Crystals that contain caesium, calculated band gaps

This table holds calculated band gaps for 9 crystals that contain caesium. The method was revPBE, and the program was SIESTA. The mean atomic mass is not a calculated result. It follows from the formula.

```
crystal   structure  mean atomic mass (u)  band gap (eV)
CsHg4As3     P4/mmm                145.00           0.00
CsAgF2         R-3m                 69.69           2.23
CsKF2          R-3m                 52.50           5.75
CsCuF2         R-3m                 58.61           0.63
CsNaF2         R-3m                 48.47           5.57
CsCd4As3     P4/mmm                100.91           0.31
CsClO4        F-43m                 38.73           5.25
CsAuF2         R-3m                 91.97           0.63
CsCl      CsCl type                 84.18           5.14
```

The band gap is largest for CsKF2 and smallest for CsHg4As3. The two values are 5.75 eV and 0.00 eV. A higher mean atomic mass usually goes with a smaller band gap in this table. Compare CsKF2 and CsClO4. CsKF2 has the higher mean atomic mass, 52.50 u against 38.73 u. Its band gap, 5.75 eV, is still larger than the 5.25 eV of CsClO4. One element changes down a group: CsCuF2 0.63 eV, CsAgF2 2.23 eV, CsAuF2 0.63 eV. The band gap does not move in one direction throughout.